## Table of elastic constant C13, bulk modulus and lattice parameter c for crystals with the rutile structure

Here are the elastic constant C13, bulk modulus and lattice parameter c of 10 crystals with the rutile structure, as obtained from r2SCAN calculations with the unnamed plane-wave code.

| crystal | C13 (GPa) | bulk modulus (GPa) | c (Å) |
|---|---|---|---|
| SnO2 | 151.9 | 207.29 | 3.20 |
| Ti2N | 110.3 | 216.74 | 3.02 |
| HfO2 | 153.9 | 227.20 | 3.22 |
| TiO2 | 165.2 | 234.74 | 2.95 |
| VO2 | 152.6 | 244.80 | 2.83 |
| NbO2 | 185.5 | 258.72 | 2.89 |
| RuO2 | 209.1 | 285.59 | 3.11 |
| IrO2 | 211.6 | 299.31 | 3.16 |
| SiO2 | 195.6 | 310.36 | 2.67 |
| WO2 | 168.0 | 317.09 | 2.67 |

- Of all entries, IrO2 has the highest elastic constant C13 (211.6 GPa), while the elastic constant C13 of Ti2N is lowest (110.3 GPa).
- There is a tendency for the elastic constant C13 to be higher where the bulk modulus is higher.
- WO2 has a higher bulk modulus than RuO2 (317.09 GPa vs. 285.59 GPa), yet the elastic constant C13 of WO2 is lower: 168.0 GPa vs. 209.1 GPa.